For 12 point defects in crystals that contain hafnium, I computed the outward shift of the neighbours, maximum shift of a host atom and gap between filled and empty levels with the unnamed code at the PBE level, and the results are collected in the following table.

| crystal | crystal structure | defect | mean outward shift of neighbours (Å) | max. shift of a host atom (Å) | gap between filled and empty levels (eV) |
|---|---|---|---|---|---|
| HfSnO4 | Cmmm | Sn-on-Hf antisite, cell of 24 atoms | 0.00 | 0.012 | 1.974 |
| HfPdSi | Pnma | Pd vacancy, cell of 23 atoms | -0.03 | 0.096 | 0.000 |
| Hf2SiSnO8 | I-4m2 | Sn-on-Hf antisite (4-fold site), cell of 48 atoms | -0.04 | 0.101 | 2.711 |
| Zr2HfTiO8 | Pm | O vacancy (site 4 of 8), cell of 23 atoms | 0.03 | 0.136 | 0.436 |
| HfTiGe2O8 | Immm | Hf-on-Ge antisite, cell of 36 atoms | 0.13 | 0.165 | 1.724 |
| ZrHf3O8 | Amm2 | Hf vacancy (site 2 of 2), cell of 23 atoms | 0.12 | 0.195 | 0.077 |
| BaHfS3 | cubic perovskite | Hf vacancy, cell of 39 atoms | 0.02 | 0.252 | 0.000 |
| HfZnFe2O6 | R3 | Zn vacancy, cell of 39 atoms | 0.13 | 0.254 | 0.260 |
| ZrHf2Si4SnO16 | Immm | O vacancy (site 2 of 5), cell of 23 atoms | 0.16 | 0.265 | 0.862 |
| HfSiO4 | I4_1/amd | Si-on-Hf antisite, cell of 36 atoms | 0.00 | 0.341 | 3.241 |
| HfTiPb2O6 | P4mm | O vacancy (next to 1 Hf), cell of 29 atoms | 0.35 | 0.552 | 0.914 |
| HfO2 | Pca2_1 | Hf vacancy, cell of 23 atoms | 0.26 | 0.821 | 0.000 |

Where one crystal has a larger maximum shift of a host atom than another, its outward shift of the neighbours is in most cases larger too. Compared with the Hf-on-Ge antisite in HfTiGe2O8, the Si-on-Hf antisite in HfSiO4 has a larger maximum shift of a host atom, 0.341 Å against 0.165 Å. Its outward shift of the neighbours, however, is smaller: 0.00 Å for the Si-on-Hf antisite in HfSiO4 and 0.13 Å for the Hf-on-Ge antisite in HfTiGe2O8. The mean outward shift of the neighbours is 0.02 Å for the 4 crystals that contain silicon and 0.13 Å for the others.